Listed below are the density, formation energy and band gap of 12 crystals of space group P2_1 that contain selenium. All values were obtained from calculations with PBEsol in VASP 6.6.1. Band gaps calculated with PBEsol are usually smaller than measured ones.

```
crystal     density (g/cm³)  formation energy (eV/atom)  band gap (eV)
Li2H2SeO5              2.58                       -1.40           4.15
Na3PSe2S2              3.00                       -0.82           1.43
Na3AsSe2S2             3.32                       -0.72           0.77
MgCd2Se2S              4.62                       -0.81           1.39
AlInAg2Se4             5.40                       -0.40           0.00
ZnCd3Se4               5.60                       -0.58           0.65
WSeO6                  5.68                       -1.18           0.60
Cu4SeSO2               5.83                       -0.33           0.00
In4Se3S                6.05                       -0.48           0.41
Pd2TeSe3               7.83                       -0.30           0.00
Pd2Sb2TeSe             8.29                       -0.41           0.00
Pd2Bi2TeSe             9.93                       -0.37           0.00
```

The highest density in the table is found for Pd2Bi2TeSe (9.93 g/cm³), the lowest for Li2H2SeO5 (2.58 g/cm³). For most entries, a larger band gap is accompanied by a lower density. This does not hold for In4Se3S and AlInAg2Se4. The band gap of In4Se3S is larger (0.41 eV against 0.00 eV), but its density is higher (6.05 g/cm³ against 5.40 g/cm³). The mean density is 8.68 g/cm³ among the 3 crystals that contain palladium and 4.68 g/cm³ among those that do not.